**Calculated minimum direct gaps for crystals of space group P3m1**

Calculated minimum direct gaps of 16 crystals of space group P3m1. Method G0W0@PBE, program VASP 6.6.1. The structures used had been relaxed with PBE. The mean atomic mass is not calculated but taken from the formula.

```
crystal     mean atomic mass (u)  minimum direct gap (eV)
LiAlO2                        16                      4.3
ScBN2                         21                      3.1
LiGaO2                        27                      2.5
Mg2PCl                        29                      2.9
Al3InN4                       31                      2.4
HfSi5C6                       33                      1.7
Al3AsP2                       36                      2.6
Mg2PBr                        40                      2.9
Na2CuBr2Cl                    51                      2.9
Mg2PI                         52                      3.1
GaSbN2                        55                      1.1
LaYO3                         55                      6.2
ScAlAs2                       55                      2.4
LiAgBrCl                      58                      3.9
Al3Sb2As                      67                      1.1
Mg4Te3Se                      70                      3.2
```

In this table, minimum direct gap does not follow mean atomic mass in any clear way. For the 3 crystals that contain oxygen, the mean minimum direct gap is 4.3 eV, compared with 2.6 eV for the rest.